**Results for crystals of space group P3m1: formation energy, density and mean nearest-neighbour distance**

This memo covers 16 crystals of space group P3m1. For each, formation energy, density and mean nearest-neighbour distance were calculated with PBEsol, using VASP.

\begin{tabular}{lrrr}
\hline
crystal & formation energy (eV/atom) & density (g/cm³) & mean nearest-neighbour distance (Å) \\
\hline
Zn7CdO8 & -1.4119 & 5.9 & 1.982 \\
NbAl2WN4 & -0.8518 & 7.0 & 1.914 \\
MgZnPbS3 & -0.8095 & 5.6 & 2.627 \\
Co3SnO4 & -0.7319 & 6.0 & 1.940 \\
Zn5HgS6 & -0.6860 & 4.9 & 2.333 \\
BePbSeS & -0.4860 & 5.7 & 2.322 \\
ScIn3N4 & -0.4587 & 6.1 & 2.131 \\
NbWC & -0.3544 & 12.3 & 2.133 \\
Al4Pt2Ru2Mo & -0.2469 & 8.7 & 2.486 \\
AgSbTeO & -0.1526 & 7.3 & 2.432 \\
Al3CuIrMo3 & -0.0881 & 8.4 & 2.565 \\
Ti2TaW3 & -0.0611 & 14.3 & 2.720 \\
In2BiP & 0.0232 & 6.2 & 2.646 \\
V3Mn3SnPb & 0.1201 & 9.2 & 2.523 \\
CuAgAuBi & 0.2718 & 12.6 & 2.731 \\
NiWMo & 0.2826 & 13.3 & 2.634 \\
\hline
\end{tabular}

Crystals with a higher formation energy mostly have a larger mean nearest-neighbour distance as well. An exception: NbWC has a higher formation energy than MgZnPbS3 (-0.3544 eV/atom, -0.8095 eV/atom), but a smaller mean nearest-neighbour distance (2.133 Å, 2.627 Å). Caveat: a calculated result does not mean the crystal can be made. Some of these crystals exist only on paper.